This table summarizes volume per atom, maximum atomic spin moment, band gap on the k-point mesh and formation energy of 12 crystals that contain iron, as computed at the PBE+U level with VASP. Gaps under 0.1 eV are given as zero.

```
crystal             volume per atom (Å³)  max. spin moment of an atom (μB)  gap on the k-point mesh (eV)  formation energy (eV/atom)
Li5V4FeO10 (R-3m)                    9.4                               4.3                          0.95                       −2.38
FeCoAs2O8 (C2)                       9.8                               4.3                          0.79                       −1.55
Cr2Fe2NiO8 (Cmce)                   11.2                               4.3                          1.04                       −1.69
MgFe5O8 (Imm2)                      11.2                               4.3                          1.70                       −1.89
Ta2Zn2Fe2O9 (C2)                    11.6                               3.8                          2.29                       −2.44
Nb2FeCo2O8 (C2/c)                   11.7                               3.8                          2.25                       −2.29
MnFeP2O8 (Pmc2_1)                   12.0                               4.3                          1.24                       −2.39
CrFeAg2O4 (C2)                      12.7                               4.3                          1.63                       −1.46
FePb2O3F (P4/nmm)                   15.0                               4.2                          2.07                       −1.77
K2FeCoF7 (Imma)                     15.1                               4.4                          2.32                       −2.79
Rb2MnFeF6 (P4/mmm)                  15.6                               4.7                          3.56                       −2.91
Na11Fe2Ag3O9 (P3)                   17.4                               4.2                          1.18                       −1.30
```

We find the lowest formation energy for Rb2MnFeF6, −2.91 eV/atom, and the highest for Na11Fe2Ag3O9, −1.30 eV/atom. Crystals with a higher formation energy tend to have a smaller band gap on the k-point mesh. Compared with Li5V4FeO10, CrFeAg2O4 has a higher formation energy (−1.46 eV/atom versus −2.38 eV/atom) and yet a larger band gap on the k-point mesh (1.63 eV versus 0.95 eV). Among the 3 crystals that contain fluorine, the mean formation energy is −2.49 eV/atom. For all others it is −1.93 eV/atom.